## Lattice parameter a and density of states near the Fermi level for a set of crystals of the CsCl type that contain gold

I calculated the lattice parameter a and density of states near the Fermi level of 8 crystals of the CsCl type that contain gold with LDA, using Quantum ESPRESSO 7.5, and collected the results in the table below.

| crystal | a (Å) | DOS within 0.2 eV of the Fermi level (states/eV per atom) |
|---|---|---|
| LaAu | 3.6787 | 0.9 |
| YAu | 3.5113 | 0.6 |
| ScAu | 3.3185 | 0.8 |
| MgAu | 3.2166 | 0.3 |
| AuPt | 3.1499 | 0.7 |
| ZnAu | 3.0914 | 0.2 |
| LiAu | 3.0085 | 0.2 |
| NiAu | 2.9796 | 1.2 |

The lattice parameter a ranges from 2.9796 Å for NiAu up to 3.6787 Å for LaAu. Across this table, the density of states near the Fermi level shows no clear dependence on the lattice parameter a.